Films with (11-20) faces that contain copper, calculated work function and density of states near the Fermi level

The following work function and density of states near the Fermi level values were obtained from CP2K calculations with PBE. The set comprised 10 films with (11-20) faces that contain copper. Structural relaxation had been done separately, with PBEsol.

```
crystal         crystal structure   film  work function (eV)  DOS within 0.2 eV of the Fermi level (states/eV per atom)
NbCu(11-20)             NiAs type  8.0 Å               4.807                                                        0.8
CoCuSi4(11-20)               R-3m  7.7 Å               4.683                                                        0.3
NiCu(11-20)               WC type  6.2 Å               4.576                                                        1.0
CuAuSn2(11-20)              P-3m1  8.5 Å               4.557                                                        0.5
Al4CuRu(11-20)               R-3m  8.2 Å               4.542                                                        0.5
Al3NiCu(11-20)               P3m1  6.1 Å               4.521                                                        0.4
CoNiCu(11-20)                P3m1  6.2 Å               4.471                                                        1.0
AlNiCu(11-20)                P3m1  5.3 Å               4.305                                                        0.6
Al2CuAg(11-20)              P-6m2  8.5 Å               4.176                                                        0.3
TiAl3Cu(11-20)               P3m1  8.3 Å               3.985                                                        0.8
```

NiCu(11-20) and CuAuSn2(11-20) had nearly the same work function (4.576 eV and 4.557 eV) but clearly different density of states near the Fermi level: 1.0 states/eV per atom against 0.5 states/eV per atom. The work function and the density of states near the Fermi level appeared unrelated for this set.